Listed below are the minimum direct gap and mean nearest-neighbour distance of 7 crystals of space group P4mm, as calculated with WC in SIESTA 5.4.2. The mean atomic mass in the table is not a calculated result. It follows directly from the formula.

| crystal | minimum direct gap (eV) | mean atomic mass (u) | mean nearest-neighbour distance (Å) |
|---|---|---|---|
| SnPbO3 | 1.6 | 74.8 | 2.1494 |
| PbZrO3 | 2.5 | 69.3 | 2.1444 |
| Mg2Ag2CS | 0.3 | 51.4 | 2.2483 |
| KNaHI | 3.7 | 47.5 | 2.6286 |
| BaTiO3 | 2.2 | 46.6 | 2.0955 |
| BaSrTi2O6 | 2.2 | 41.7 | 2.0894 |
| Na2Mg2CS | 0.8 | 23.1 | 2.4628 |

In this table, the minimum direct gap and the mean nearest-neighbour distance show no clear relation.